Listed below are 14 crystals that contain tin with their mean nearest-neighbour distance and maximum zone-centre phonon frequency without LO shift. All values were computed with PET-MAD-S 1.6 using UPET 0.3.1.

| crystal | structure | mean nearest-neighbour distance (Å) | max. phonon at Γ, no LO shift (cm⁻¹) |
|---|---|---|---|
| Cu2WSnO6 | R-3 | 1.960 | 771.56 |
| SiSnC | P3m1 | 2.105 | 737.98 |
| Mg2GeSnN4 | Pc | 1.941 | 726.44 |
| Si3SnSe8 | P-4 | 2.307 | 462.17 |
| Si3Ge2Sn | Imm2 | 2.433 | 462.07 |
| V5Sn | Cmmm | 2.550 | 316.70 |
| AlAuSn2 | P-3m1 | 2.765 | 285.94 |
| Ge3Sn | P3m1 | 2.523 | 273.22 |
| SnP | I4mm | 2.591 | 270.75 |
| Mg3SnTe2Se2 | Pmmm | 2.873 | 269.53 |
| Ti4PdPt3Sn4 | P-43m | 2.668 | 250.45 |
| ScCuSn | half-Heusler | 2.683 | 225.90 |
| InCuSn | R-3m | 2.737 | 151.68 |
| GeSn | rock salt | 2.882 | 102.46 |

Crystals with a larger mean nearest-neighbour distance tend to have a lower maximum zone-centre phonon frequency without LO shift. An exception is AlAuSn2: its mean nearest-neighbour distance is larger than that of Ti4PdPt3Sn4 (2.765 Å against 2.668 Å), yet its maximum zone-centre phonon frequency without LO shift is higher (285.94 cm⁻¹ against 250.45 cm⁻¹).